# Computed defect formation energy and gap between filled and empty levels of silicon vacancies

This table gives the defect formation energy and gap between filled and empty levels of 8 silicon vacancies. The values are results of calculations with PBEsol in ABINIT.

```
crystal   crystal structure                                                defect  defect formation energy (eV)  gap between filled and empty levels (eV)
SiO2                     P1            Si vacancy (site 3 of 4), cell of 23 atoms                         14.56                                     0.293
Ge2SiN4               I-42d                          Si vacancy, cell of 27 atoms                         10.79                                     0.000
Si3Ge3N8                 C2            Si vacancy (site 1 of 2), cell of 27 atoms                         10.50                                     0.000
Hf3Si3N8                 R3                          Si vacancy, cell of 27 atoms                          6.83                                     1.701
SiC                  P6_3mc            Si vacancy (site 3 of 3), cell of 47 atoms                          6.71                                     0.417
HfPtSi         half-Heusler                          Si vacancy, cell of 23 atoms                          3.88                                     0.000
Si3Sn                   R3m  Si vacancy (next to 3 Si and 1 Sn), cell of 27 atoms                          1.73                                     0.000
Ba3Si4             P4_2/mnm            Si vacancy (3-fold site), cell of 27 atoms                          0.10                                     0.015
```

Compare the Si vacancy in Hf3Si3N8 and the Si vacancy in SiC. Their defect formation energy is nearly the same, 6.83 eV and 6.71 eV. Their gap between filled and empty levels, however, differs clearly: 1.701 eV and 0.417 eV. No clear connection between the defect formation energy and the gap between filled and empty levels can be seen here.

We treat neutral defects only. The energies assume that atoms are exchanged with the pure elements.